## The density and mean nearest-neighbour distance of crystals with the antifluorite structure

The entries of the following table give the density and mean nearest-neighbour distance of 9 crystals with the antifluorite structure, as computed with SevenNet-0 in SevenNet. The mean atomic mass given in the table is not a calculated result but follows directly from the chemical formula.

| crystal | density (g/cm³) | mean nearest-neighbour distance (Å) | mean atomic mass (u) |
|---|---|---|---|
| Li2Se | 2.8 | 2.6265 | 31 |
| Mg2Ge | 3.0 | 2.7789 | 40 |
| Li2Te | 3.4 | 2.8170 | 47 |
| Ti2Ni | 5.1 | 2.5342 | 51 |
| Rb2Se | 3.1 | 3.5205 | 83 |
| Mg2Pb | 5.1 | 2.9985 | 85 |
| In2Sn | 6.0 | 3.1441 | 116 |
| Hf2Co | 11.7 | 2.6796 | 139 |
| Ta2Co | 13.6 | 2.5571 | 140 |

At 3.5205 Å, the mean nearest-neighbour distance of Rb2Se is largest among these crystals, and at 2.5342 Å, that of Ti2Ni is smallest. Comparing the density with the mean nearest-neighbour distance across the table reveals no clear trend.